Results for crystals of four elements: formation energy, minimum direct gap and effective electron mass

We calculated the formation energy, minimum direct gap and effective electron mass of 12 crystals of four elements with PBEsol, using VASP, and collect the values below.

\begin{tabular}{lrrrr}
\hline
crystal & structure & formation energy (eV/atom) & minimum direct gap (eV) & electron mass (mₑ) \\
\hline
MgCd4Te3Se2 & Imm2 & -0.53 & 0.8 & 0.080 \\
Sc4AlGaAs6 & P3m1 & -0.64 & 0.8 & 0.128 \\
K2BiSbTe4 & C2/m & -0.55 & 1.2 & 0.136 \\
Al2In2BN5 & I-4m2 & -0.56 & 1.0 & 0.185 \\
LiZn3SbO6 & R-3c & -1.47 & 1.5 & 0.237 \\
LuSc2BiO6 & P4/mmm & -2.58 & 1.3 & 0.284 \\
B4SbAs2P & R3m & 0.06 & 1.4 & 0.321 \\
RbScH8N4 & P4/n & -0.59 & 3.1 & 0.463 \\
AuCSN & R3m & 0.45 & 1.5 & 0.489 \\
RbKAl2F8 & Cmmm & -3.38 & 7.1 & 0.510 \\
LiTa2CuO6 & R3 & -2.44 & 1.1 & 0.821 \\
Sc2Al3B3N8 & Pm & -1.18 & 2.1 & 1.159 \\
\hline
\end{tabular}

As the minimum direct gap grows, the effective electron mass tends to grow with it, though not in every case. Compare LiZn3SbO6 and LiTa2CuO6: the minimum direct gap is 1.5 eV for LiZn3SbO6 and 1.1 eV for LiTa2CuO6, while the effective electron mass is 0.237 mₑ and 0.821 mₑ. Against the tendency, the effective electron mass of LiZn3SbO6 is smaller.

These results say nothing about whether every crystal here can be made. Some of them exist only on paper.